## Results for crystals of space group Cmc2_1 that contain sulfur: lattice parameter b, lattice parameter c and formation energy

Here you find 6 crystals of space group Cmc2_1 that contain sulfur, each with its lattice parameter b, lattice parameter c and formation energy. These numbers come from PBEsol calculations run in SIESTA 5.4.2.

| crystal | b (Å) | c (Å) | formation energy (eV/atom) |
|---|---|---|---|
| Li2SnS3 | 6.868 | 6.41 | −1.0034 |
| Mg2ZnSe2S | 7.100 | 6.57 | −1.0896 |
| Mg2HgSe2S | 7.274 | 6.86 | −0.9577 |
| Mg2CdSe2S | 7.282 | 6.80 | −1.0630 |
| Li2S3 | 7.957 | 6.98 | −0.7882 |
| Na2S3 | 9.074 | 6.69 | −0.7724 |

On the whole, a higher formation energy tends to come with a larger lattice parameter b. An exception: Li2SnS3 has a formation energy of −1.0034 eV/atom and Mg2ZnSe2S one of −1.0896 eV/atom, so the formation energy of Li2SnS3 is higher. Even so, the lattice parameter b of Li2SnS3 (6.868 Å) is smaller than that of Mg2ZnSe2S (7.100 Å). Among the entries, 3 crystals contain selenium. Their formation energy averages −1.0368 eV/atom, and that of the other crystals −0.8547 eV/atom. Each step down the group in Mg2ZnSe2S −1.0896 eV/atom, Mg2CdSe2S −1.0630 eV/atom, Mg2HgSe2S −0.9577 eV/atom gives a larger value of the formation energy. Whether all of these crystals can be made is not something these calculations answer. A few of them are known only on paper.